**Fermi velocity, density of states near the Fermi level, shear modulus and elastic constant C12 of crystals that contain aluminium: calculated values**

I calculated the Fermi velocity, density of states near the Fermi level, shear modulus and elastic constant C12 of 7 crystals that contain aluminium with rev-vdW-DF2, using CP2K, and the values are collected below.

```
crystal               mean Fermi velocity (×10⁵ m/s)  DOS within 0.2 eV of the Fermi level (states/eV per atom)  shear modulus (GPa)  C12 (GPa)
Li2AlAg (F-43m)                                  9.9                                                      0.327                 27.7      42.22
ScAl (CsCl type)                                 4.4                                                      0.422                 39.6      69.69
Al3Rh (Cu3Au type)                               6.3                                                      0.316                 43.0     102.92
Al2Cu (antifluorite)                            11.5                                                      0.283                 54.3      63.25
AlNi (CsCl type)                                 7.4                                                      0.413                 70.2     139.78
AlRu (CsCl type)                                 5.5                                                      0.812                106.2     145.63
TiAlC2 (P4/mmm)                                  4.3                                                      0.531                110.4     161.55
```

TiAlC2 has the highest shear modulus in the table (110.4 GPa), and Li2AlAg has the lowest shear modulus (27.7 GPa). As a tendency, I see a higher elastic constant C12 in the crystals whose shear modulus is higher. Compared with ScAl, Al2Cu has a higher shear modulus (54.3 GPa against 39.6 GPa) and still an elastic constant C12 that is lower (63.25 GPa against 69.69 GPa).